This section turns to 11 crystals of space group C2/m, whose Poisson's ratio and density were computed with SevenNet-0+D3(BJ) as implemented in SevenNet 0.13.0 and are listed in the table that follows.

```
crystal,Poisson's ratio,density (g/cm³)
HfGeO4,0.3905,6.8
Sr2ScTaO6,0.3599,6.3
AlGaCu2O4,0.3468,5.7
TaGaO4,0.3461,6.9
La2ScAlO6,0.3343,6.1
BaZr2O5,0.3137,5.4
MgCdH4O4,0.3010,3.8
ZnCdBr4,0.2968,5.0
BiBr3,0.2879,5.4
ZnSnO3,0.2790,6.0
Sc5AlN6,0.2788,4.3
```

In most cases, a crystal whose density is higher than that of another also has the higher Poisson's ratio of the two, though some pairs depart from this pattern. The comparison between ZnSnO3 and MgCdH4O4 does not fit this picture. The density of ZnSnO3 is 6.0 g/cm³, higher than the 3.8 g/cm³ of MgCdH4O4, but the Poisson's ratio of ZnSnO3 is lower, at 0.2790 compared with 0.3010. Of all the crystals listed, HfGeO4 shows the highest Poisson's ratio (0.3905), while the lowest Poisson's ratio belongs to Sc5AlN6 (0.2788). The mean Poisson's ratio is 0.3339 among the 8 crystals that contain oxygen and 0.2878 among those that do not.